The minimum direct gap and ionisation energy of sheets that contain zirconium

The values in the table are the minimum direct gap and ionisation energy of 6 sheets that contain zirconium, each calculated with HSEsol in VASP. The atomic positions and cells came from an earlier relaxation with PBE+D3(BJ).

| crystal | form | minimum direct gap (eV) | ionisation energy (eV) |
|---|---|---|---|
| ZrNCl | 3 layers | 3.203 | 7.28 |
| ZrSnS4 | 2 layers | 1.705 | 7.21 |
| ZrS2 | parallel, S over S | 2.511 | 6.96 |
| ZrHfS4 | 2 layers | 1.772 | 6.93 |
| ZrSe2 | 3 layers | 1.744 | 6.01 |
| ZrHfSe4 | 2 layers | 0.923 | 6.00 |

At one end of the range was ZrNCl, with a minimum direct gap of 3.203 eV. At the other was ZrHfSe4, with 0.923 eV. Broadly, the crystals with the higher ionisation energies were also those with the larger minimum direct gaps. A counterexample came from ZrSnS4 and ZrHfS4: with 7.21 eV the ionisation energy of ZrSnS4 was higher than the 6.93 eV of ZrHfS4, but its minimum direct gap of 1.705 eV was smaller than 1.772 eV.